**Change in volume per atom and distance to the site's neighbours of point defects in crystals that contain platinum, calculated**

The table below lists change in volume per atom and distance to the site's neighbours for 10 point defects in crystals that contain platinum. All values were calculated with PET-MAD-S 1.6 in UPET.

| crystal | crystal structure | defect | change in volume (%) | mean distance to neighbours (Å) |
|---|---|---|---|---|
| NiPt3Si4 | Pm | Ge-doped, cell of 32 atoms | 0.56 | 2.5223 |
| Ga2Pt | I4/mmm | 6.25% Zn, −0.8% biaxial strain in the (001) plane | -0.06 | 2.5923 |
| Al7Pt3 | Im-3m | 7.14% Ge | -0.23 | 2.5974 |
| Pt2MoSi3 | Pmc2_1 | Ga-doped, cell of 24 atoms | 0.46 | 2.6338 |
| CoPtSi2 | Pmc2_1 | 25% Au | 1.48 | 2.6684 |
| ZrPt3Si4 | Pm | Nb-doped, −3% biaxial strain in the (001) plane, cell of 32 atoms | -0.58 | 2.7303 |
| Au3Pt3Mo2 | P4mm | 8.33% Zn | -0.73 | 2.8220 |
| PtTe2 | CdI2 type | Br-doped, cell of 27 atoms | 0.16 | 2.8349 |
| In7Pt3 | Im-3m | 3.57% Ga | -0.73 | 2.8449 |
| AuPtSn4 | R-3m | Ga-doped, cell of 24 atoms | -1.48 | 3.0429 |

The trend is negative. Crystals whose distance to the site's neighbours is larger usually show a smaller change in volume per atom. Compare CoPtSi2 with 25% Au and Ga2Pt with 6.25% Zn. Distance to the site's neighbours: 2.6684 Å and 2.5923 Å. Change in volume per atom: 1.48 % and -0.06 %. So CoPtSi2 with 25% Au has the larger distance to the site's neighbours but the larger change in volume per atom. Mean change in volume per atom: 0.48 % for the 4 crystals that contain silicon, -0.51 % for the rest.